**Calculated Debye temperature, bulk modulus and volume per atom of crystals of space group I4/mmm**

Listed below are 9 crystals of space group I4/mmm with their Debye temperature, bulk modulus and volume per atom, calculated in UPET at the PET-OMAD-S level.

| crystal | elastic Debye temperature (K) | bulk modulus (GPa) | volume per atom (Å³) |
|---|---|---|---|
| LaCo2Si2 | 462.9 | 125.64 | 15.534 |
| Al3InN4 | 825.6 | 230.19 | 9.534 |
| CaRu2As2 | 349.5 | 103.30 | 17.737 |
| Pt5Rh3 | 327.8 | 267.57 | 14.398 |
| Hf2Au | 204.6 | 130.69 | 19.844 |
| ZrPt2Si2 | 295.8 | 187.23 | 15.713 |
| Ca | 218.3 | 17.75 | 40.498 |
| W3As4 | 364.4 | 158.73 | 15.715 |
| TaNi3 | 426.4 | 224.54 | 11.898 |

The volume per atom is largest for Ca, at 40.498 Å³, and smallest for Al3InN4, at 9.534 Å³. As a tendency, the crystals with the higher bulk moduli have the smaller volumes per atom. W3As4 and LaCo2Si2 depart from this tendency. The bulk modulus of W3As4 is higher (158.73 GPa against 125.64 GPa), but its volume per atom is larger (15.715 Å³ against 15.534 Å³).